## Exercise: density of states near the Fermi level and distance to the site's neighbours of point defects in crystals that contain phosphorus

Each row of the table is one of 13 point defects in crystals that contain phosphorus. The columns give density of states near the Fermi level and distance to the site's neighbours, calculated with PBEsol and the program GPAW.

| crystal | crystal structure | defect | DOS within 0.4 eV of the Fermi level (states/eV per atom) | mean distance to neighbours (Å) |
|---|---|---|---|---|
| ZrZn4As2P2 | P4/mmm | 25% Te | 0.20 | 2.8101 |
| Li2Fe2AsP | P4mm | 12.5% Mg | 0.52 | 2.7609 |
| Mo2As3P | Cm | 16.7% Si | 0.33 | 2.7157 |
| YP | rock salt | 12.5% Zr | 0.16 | 2.7042 |
| RuWP2 | Pmn2_1 | 25% Zr | 0.59 | 2.5899 |
| Cs2TiPCl | P-6m2 | As-doped, cell of 35 atoms | 0.56 | 2.5570 |
| ScRuP | P-62m | 16.7% S | 0.43 | 2.4849 |
| LaRu2P2 | I4/mmm | 25% Ag | 0.68 | 2.4631 |
| LiCo6P4 | P-6m2 | 25% Te | 0.62 | 2.4558 |
| SrCuP | P6_3/mmc | As-doped, cell of 24 atoms | 0.17 | 2.4371 |
| CoP3 | Im-3 | 12.5% Zn | 0.17 | 2.3831 |
| TaWMoP3 | Amm2 | 16.7% C | 0.38 | 2.3518 |
| InB3P4 | P-4m2 | 25% Se | 0.30 | 2.1334 |

Plotting the density of states near the Fermi level against the distance to the site's neighbours would give a scattered picture. In this table the two show no clear connection. Look at the column for the density of states near the Fermi level. Its largest entry, 0.68 states/eV per atom, is that of LaRu2P2 with 25% Ag. Its smallest entry, 0.16 states/eV per atom, is that of YP with 12.5% Zr.

The distance to the site's neighbours hardly separates ScRuP with 16.7% S from LaRu2P2 with 25% Ag: 2.4849 Å against 2.4631 Å. The density of states near the Fermi level separates them clearly: 0.43 states/eV per atom against 0.68 states/eV per atom. Split the table into two groups. The 3 crystals that contain ruthenium have a mean density of states near the Fermi level of 0.57 states/eV per atom. The others have a mean of 0.34 states/eV per atom.